Crystals of three elements: formation energy, mean nearest-neighbour distance, maximum zone-centre phonon frequency without LO shift and minimum direct gap

Listed are 12 crystals of three elements together with their formation energy, mean nearest-neighbour distance, maximum zone-centre phonon frequency without LO shift and minimum direct gap. The values were calculated in SIESTA 5.4.2 with PW91.

| crystal | structure | formation energy (eV/atom) | mean nearest-neighbour distance (Å) | max. phonon at Γ, no LO shift (cm⁻¹) | minimum direct gap (eV) |
|---|---|---|---|---|---|
| ZrHfO4 | Cmmm | −3.55 | 2.1022 | 765 | 3.481 |
| LaLuO3 | R-3c | −3.52 | 2.2407 | 643 | 3.836 |
| LuTaO4 | P2_1 | −3.37 | 2.0413 | 774 | 3.233 |
| AlInO3 | R-3c | −2.27 | 1.9676 | 693 | 1.870 |
| KCaI3 | P4/mbm | −1.82 | 3.2500 | 177 | 3.768 |
| Na3LiBr4 | P-43m | −1.69 | 2.7147 | 273 | 4.409 |
| ScH2F | P4/mmm | −1.57 | 1.9636 | 1473 | 2.222 |
| Na3LiI4 | P-43m | −1.43 | 2.9461 | 255 | 4.024 |
| NaLiS | half-Heusler | −1.22 | 2.7010 | 258 | 3.067 |
| YGaN2 | R-3m | −0.99 | 2.2850 | 572 | 1.592 |
| ScInN2 | P4/mmm | −0.97 | 2.3079 | 498 | 0.513 |
| LiBiTe2 | R-3m | −0.56 | 3.0720 | 211 | 1.085 |

- Among the crystals listed, ScH2F has the highest maximum zone-centre phonon frequency without LO shift, at 1473 cm⁻¹, and KCaI3 the lowest, at 177 cm⁻¹.
- Crystals with a larger mean nearest-neighbour distance tend, on the whole, to have a lower maximum zone-centre phonon frequency without LO shift.
- One departure from this pattern concerns ZrHfO4 and AlInO3. The mean nearest-neighbour distance of ZrHfO4 is larger (2.1022 Å against 1.9676 Å), while its maximum zone-centre phonon frequency without LO shift is higher (765 cm⁻¹ against 693 cm⁻¹).